### Worked example with crystals that contain oxygen: maximum zone-centre phonon frequency without LO shift, volume per atom and longitudinal speed of sound

In this example, UPET and PET-OMat-S were used to calculate the maximum zone-centre phonon frequency without LO shift, volume per atom and longitudinal speed of sound for 11 crystals that contain oxygen, and the results are collected in the table below.

```
crystal        structure  max. phonon at Γ, no LO shift (cm⁻¹)  volume per atom (Å³)  longitudinal speed of sound (km/s)
Li2CoCuO4          I-4m2                                540.05                  8.64                               6.649
CdCo2O3             P3m1                                549.18                 13.72                               5.077
TiRuBi2O6            R-3                                628.54                 12.35                               4.863
ZrNb2MoO8           Pmm2                                630.26                 10.84                               7.184
CaCdFe4O8            R3m                                641.92                 12.38                               6.436
SrFeRu2O6          Fm-3m                                713.88                 12.08                               6.072
SrMoGeO6            P312                                730.04                 13.84                               5.709
ZrTiPb2O6           P4mm                                794.58                 14.26                               4.187
TaWO5               Amm2                                853.29                 14.21                               6.345
VGaO4               C2/m                                918.50                 11.88                               6.742
Hf4TiSi2GeO16      P-4m2                                996.77                 11.54                               6.842
```

As a general pattern, the longitudinal speed of sound tends to be lower where the volume per atom is larger. Some crystals may not follow it. Looking closely, TaWO5 and TiRuBi2O6 do not fit the pattern. The volume per atom is 14.21 Å³ for TaWO5 and 12.35 Å³ for TiRuBi2O6, while the longitudinal speed of sound is 6.345 km/s for TaWO5 and 4.863 km/s for TiRuBi2O6, so the longitudinal speed of sound of TaWO5 is higher.

A quick scan shows that the volume per atom ranges from 8.64 Å³ for Li2CoCuO4 up to 14.26 Å³ for ZrTiPb2O6. Compare TiRuBi2O6 and CaCdFe4O8: their volume per atom is nearly the same (12.35 Å³ and 12.38 Å³), but their longitudinal speed of sound differs clearly (4.863 km/s and 6.436 km/s).